Crystals that contain indium: elastic constant C11 and bulk modulus

Table contents: elastic constant C11 and bulk modulus of 13 crystals that contain indium, from MACE-MPA-0 calculations performed with MACE.

| crystal | structure | C11 (GPa) | bulk modulus (GPa) |
|---|---|---|---|
| Al3Ga2InN6 | P31m | 309 | 167.87 |
| In3SbN2 | I-4m2 | 87 | 67.26 |
| ScAl2InSe6 | R3 | 96 | 60.56 |
| AlInCO | P3m1 | 195 | 122.69 |
| InNi2Cu | P4/mmm | 199 | 138.52 |
| La3InO | Pm-3m | 121 | 68.59 |
| V3InN4 | Pm-3m | 311 | 221.31 |
| Al2GaInS6 | P-3m1 | 126 | 87.37 |
| GaIn3Sb2As2 | P3m1 | 71 | 44.87 |
| InAgAsCl | R3m | 55 | 35.70 |
| Hf2InFe4As | R-3m | 214 | 133.31 |
| Al2GaInS6 | P-6m2 | 116 | 80.08 |
| LuInN2 | P4/mmm | 378 | 179.00 |

The elastic constant C11 of LuInN2, 378 GPa, is the maximum of the set. The minimum, 55 GPa, belongs to InAgAsCl. In most cases the elastic constant C11 is higher where the bulk modulus is higher. In3SbN2 deviates from this trend: its bulk modulus (67.26 GPa) exceeds that of ScAl2InSe6 (60.56 GPa), yet its elastic constant C11 (87 GPa) is lower than that of ScAl2InSe6 (96 GPa). The 4 crystals that contain nitrogen have a mean elastic constant C11 of 271 GPa, against 133 GPa for the remainder.